Data for point defects in crystals that contain nickel: calculated maximum shift of a host atom, defect formation energy, outward shift of the neighbours and density of states near the Fermi level

This table collects calculated maximum shift of a host atom, defect formation energy, outward shift of the neighbours and density of states near the Fermi level for 8 point defects in crystals that contain nickel. The method throughout is r2SCAN, and the program is the unnamed code.

```
crystal      crystal structure                                                      defect  max. shift of a host atom (Å)  defect formation energy (eV)  mean outward shift of neighbours (Å)  DOS within 0.4 eV of the Fermi level (states/eV per atom)
Nb2Al3Ni              P6_3/mmc                                Al vacancy, cell of 35 atoms                           0.14                         3.388                                 -0.03                                                       0.58
Ti4Ni3IrSi4                 Pm  Ti vacancy (next to 2 Ir, 4 Ni and 5 Si), cell of 23 atoms                           0.12                         3.822                                 -0.03                                                       0.65
Co3Ni2Si10                R-3m                  Si vacancy (site 2 of 5), cell of 44 atoms                           0.11                         2.139                                 -0.02                                                       0.23
NiMoP2                P6_3/mmc                                 P vacancy, cell of 31 atoms                           0.11                         2.297                                  0.05                                                       0.36
NiS                  NiAs type                          S-on-Ni antisite, cell of 36 atoms                           0.09                         4.163                                  0.07                                                       0.71
ZrNi3                 P6_3/mmc                                Zr vacancy, cell of 23 atoms                           0.08                         3.479                                 -0.07                                                       1.09
ZnNiCu2                 P4/mmm                         Zn-on-Ni antisite, cell of 32 atoms                           0.06                         0.333                                  0.03                                                       0.31
Ti2CoNi2Si4               P3m1                         Ni-on-Co antisite, cell of 36 atoms                           0.04                        -0.329                                  0.03                                                       0.26
```

As a rule, crystals with a higher density of states near the Fermi level also have a higher defect formation energy, though the tendency is not strict. Compare the Zr vacancy in ZrNi3 with the Ti vacancy in Ti4Ni3IrSi4: the density of states near the Fermi level of the Zr vacancy in ZrNi3 is higher (1.09 states/eV per atom against 0.65 states/eV per atom), while its defect formation energy is lower (3.479 eV against 3.822 eV). This runs against the tendency. The density of states near the Fermi level ranges from 0.23 states/eV per atom for the Si vacancy in Co3Ni2Si10 to 1.09 states/eV per atom for the Zr vacancy in ZrNi3. The defects are neutral, and their energies are for atoms exchanged with the pure elements.